For 11 crystals of four elements, the table lists the volume per atom and density as computed with PBE. I ran all calculations in VASP.

| crystal | volume per atom (Å³) | density (g/cm³) |
|---|---|---|
| YScFe2O6 (P-3m1) | 12.0 | 4.7 |
| Al4CoNi2Cu (Pmmm) | 12.3 | 5.9 |
| TiCoCuPt (Pmmm) | 13.2 | 11.5 |
| HfTiPb2O6 (P4mm) | 13.8 | 8.8 |
| HfGeSn2N4 (Cm) | 15.8 | 7.1 |
| LiPtRhBi (F-43m) | 17.0 | 12.5 |
| ScTl4AgH8 (Cmmm) | 17.4 | 6.7 |
| AlGaIn2As4 (R3m) | 26.6 | 4.9 |
| Cd3HgSe2S2 (Pmm2) | 28.1 | 5.6 |
| ScGaGeTe4 (I-4m2) | 29.1 | 5.7 |
| Na2Tl2PBr (P4mm) | 30.3 | 5.2 |

I find no clear relation between the density and the volume per atom in this set. The density follows from the mean atomic mass and the volume per atom: dividing the former, in u, by the latter, in Å³, and multiplying by 1.6605 yields g/cm³. In terms of volume per atom, Na2Tl2PBr (30.3 Å³) and YScFe2O6 (12.0 Å³) mark the two ends of the set.

Calculations of this type leave open whether each crystal can be made. Several of them are known only on paper.